The table below lists density and volume per atom for 14 crystals of space group P4/mmm, calculated with RPBE in Quantum ESPRESSO. Mean atomic mass is fixed by composition and is listed for reference, not as a result.

```
crystal    mean atomic mass (u)  density (g/cm³)  volume per atom (Å³)
HfTiN2                    63.59            9.629                10.967
ZrMoN2                    53.80            7.931                11.264
NiCu                      61.12            8.684                11.687
ZrHfN2                    74.43           10.230                12.082
HfGeN2                    69.78            9.505                12.192
TiSnPb2O6                 67.70            8.277                13.581
Al2CuRh                   55.10            6.660                13.739
Al2RhIr                   87.27           10.475                13.835
ZrTiPb2O6                 64.95            7.743                13.929
TiAl5CoMo                 42.21            4.690                14.943
TiAl5CoW                  53.19            5.905                14.958
TiTaAl5Co                 52.83            5.674                15.461
TiNbAl5Co                 41.83            4.485                15.485
SnPbTeSe                 133.12            6.698                33.002
```

In most cases, the crystal with the higher density has the smaller volume per atom. Al2RhIr goes against this: its density is higher than that of ZrMoN2 (10.475 g/cm³ against 7.931 g/cm³), yet its volume per atom is larger (13.835 Å³ against 11.264 Å³). Al2RhIr has the larger volume per atom but is still denser than ZrMoN2, because its atoms are heavier on average: 87.27 u against 53.80 u. Density is mean atomic mass over volume per atom, and the mass difference outweighs the volume difference. The volume per atom of SnPbTeSe is the largest in the set (33.002 Å³), and that of HfTiN2 is the smallest (10.967 Å³). Al2CuRh and SnPbTeSe have nearly the same density (6.660 g/cm³ and 6.698 g/cm³) but clearly different volume per atom (13.739 Å³ and 33.002 Å³). Mean volume per atom: 20.171 Å³ for the 3 crystals that contain lead, 13.328 Å³ for the remaining ones.

Volumes from RPBE tend to come out a little large, which makes the densities a little low.